## Table of Debye temperature, Poisson's ratio, bulk modulus and Young's modulus for crystals that contain sodium

The table lists the calculated Debye temperature, Poisson's ratio, bulk modulus and Young's modulus of 6 crystals that contain sodium, obtained with AM05 in VASP.

| crystal | elastic Debye temperature (K) | Poisson's ratio | bulk modulus (GPa) | Young's modulus (GPa) |
|---|---|---|---|---|
| NaHO (P2_1/m) | 420.76 | 0.2086 | 22.59 | 39.5 |
| NaHO (Cmcm) | 419.64 | 0.2101 | 22.61 | 39.3 |
| NaCu2 (cubic Laves) | 346.61 | 0.2674 | 66.75 | 93.1 |
| NaPt2 (cubic Laves) | 311.09 | 0.2655 | 140.16 | 197.2 |
| NaBr (rock salt) | 208.71 | 0.2507 | 18.98 | 28.4 |
| NaBr (NiAs type) | 185.77 | 0.2891 | 18.00 | 22.8 |

Among these crystals the bulk modulus is highest for NaPt2 (140.16 GPa) and lowest for NaBr (NiAs type) (18.00 GPa). In most cases the bulk modulus is higher where the Young's modulus is higher. The tendency does not hold for NaHO (P2_1/m) and NaHO (Cmcm): the Young's modulus of NaHO (P2_1/m) is higher (39.5 GPa against 39.3 GPa), while its bulk modulus is lower (22.59 GPa against 22.61 GPa).